Summary: Debye temperature and bulk modulus of crystals that contain caesium

For 18 crystals that contain caesium I computed the Debye temperature and bulk modulus with SevenNet-l3i5 in SevenNet. The table gives the results.

| crystal | elastic Debye temperature (K) | bulk modulus (GPa) |
|---|---|---|
| Cs2CdF4 (I4/mmm) | 198.7 | 30.78 |
| CsAlS2 (C2/c) | 151.4 | 12.20 |
| Cs2TaCl6 (Fm-3m) | 92.8 | 8.97 |
| CsLaBi2O7 (P4/mmm) | 248.4 | 57.61 |
| Cs2MoCl6 (Fm-3m) | 117.6 | 10.38 |
| CsLiTa2O6 (P4/mmm) | 504.2 | 182.80 |
| Cs2CuPBr6 (P4/mmm) | 185.5 | 22.94 |
| Cs2Rb3KBr6 (Cmmm) | 125.0 | 14.11 |
| CsRb3K2Br6 (Cmmm) | 124.2 | 14.31 |
| Cs3K2AgSb2 (R-3m) | 110.2 | 9.57 |
| CsRbBr2 (P4/mmm) | 119.3 | 13.81 |
| Cs2TiI3Br3 (R3m) | 82.0 | 7.43 |
| Cs2HgPBr6 (P4/mmm) | 158.5 | 24.41 |
| CsAlSiO4 (P1) | 367.7 | 47.50 |
| CsKSiF6 (F-43m) | 158.2 | 15.41 |
| CsLuSeS (P2_1/m) | 207.6 | 38.30 |
| CsGaS2 (C2/c) | 131.4 | 12.45 |
| CsSrFe4As4 (C2/m) | 246.7 | 63.71 |

The bulk modulus ranges from 7.43 GPa for Cs2TiI3Br3 to 182.80 GPa for CsLiTa2O6. As a tendency, I see a higher Debye temperature in the crystals whose bulk modulus is higher. An exception to this tendency: CsRb3K2Br6 has a bulk modulus of 14.31 GPa, above the 12.20 GPa of CsAlS2, but its Debye temperature (124.2 K) is lower than that of CsAlS2 (151.4 K).

These calculations do not show whether all of these crystals can be made, and some of them exist only on paper.